**A table of maximum atomic spin moments for crystals that contain oxygen**

This table brings together 15 crystals that contain oxygen and their maximum atomic spin moments. The numbers come from r2SCAN calculations run in VASP. The structures used here come from an earlier relaxation with PBE. The mean atomic mass is not a result of the calculations. It follows directly from the formula.

\begin{tabular}{lrrr}
\hline
crystal & structure & max. spin moment of an atom (μB) & mean atomic mass (u) \\
\hline
Na2Ti2Sb2O & I4/mmm & 0.7 & 57.3 \\
HfTiV2O8 & Pm & 1.1 & 38.0 \\
BeNiO2 & P3m1 & 1.6 & 24.9 \\
MnCdO3 & I4/mcm & 2.8 & 43.1 \\
VO2 & Pnma & 1.1 & 27.6 \\
LaCoTeO2 & Pmm2 & 2.3 & 71.5 \\
Fe2SeI2O & P4mm & 2.9 & 76.7 \\
FeRuSb2O6 & C2/m & 3.9 & 49.6 \\
CdCo2O3 & Cm & 2.6 & 46.4 \\
NbRuPb2O6 & I4/m & 0.8 & 70.4 \\
HfTiVMoO8 & P2 & 1.6 & 41.8 \\
Co2SeI2O & P4mm & 1.8 & 77.8 \\
Sr2MnCoO6 & Fm-3m & 3.0 & 38.5 \\
Cr2InBiO6 & R3 & 2.9 & 52.4 \\
HfFe2PbO6 & R32 & 4.1 & 59.3 \\
\hline
\end{tabular}

Sorting by maximum atomic spin moment leaves the mean atomic mass scattered without a clear pattern. The maximum atomic spin moment ranges from 0.7 μB for Na2Ti2Sb2O up to 4.1 μB for HfFe2PbO6. The 3 crystals that contain iron have a mean maximum atomic spin moment of 3.6 μB. The others average 1.9 μB.